## Point defects in crystals that contain oxygen: gap between filled and empty levels, change in volume per atom and distance to the site's neighbours

The table lists the gap between filled and empty levels, change in volume per atom and distance to the site's neighbours of 10 point defects in crystals that contain oxygen, calculated with HSE06 in VASP 6.6.1.

| crystal | crystal structure | defect | gap between filled and empty levels (eV) | change in volume (%) | mean distance to neighbours (Å) |
|---|---|---|---|---|---|
| PbTiO3 | P4mm | 25% V | 3.3 | 0.902 | 1.9043 |
| ZrO2 | P4_2/nmc | Mo-doped, cell of 24 atoms | 3.5 | −2.052 | 1.9781 |
| AlCuO2 | P6_3/mmc | Pd-doped, cell of 32 atoms | 1.0 | 0.597 | 1.9888 |
| CuScO2 | P6_3/mmc | S-doped, cell of 32 atoms | 3.3 | 1.829 | 2.1090 |
| Bi2TeO2 | I4/mmm | 25% Sb | 0.5 | −0.558 | 2.1297 |
| MgO | rock salt | Ca-doped, cell of 54 atoms | 6.4 | 1.965 | 2.2194 |
| SrCu2O2 | I4_1/amd | 25% Cd | 0.0 | 15.912 | 2.2780 |
| MgGeO3 | R-3 | 16.7% S | 4.5 | 21.202 | 2.5179 |
| SrSiO3 | cubic perovskite | Ca-doped, cell of 40 atoms | 4.9 | −0.827 | 2.5497 |
| BaTiO3 | P4mm | 25% Sr | 3.4 | −1.871 | 2.8017 |

No clear link between change in volume per atom and distance to the site's neighbours appears in these data. The change in volume per atom ranges from −2.052 % for Mo-doped ZrO2 to 21.202 % for MgGeO3 with 16.7% S.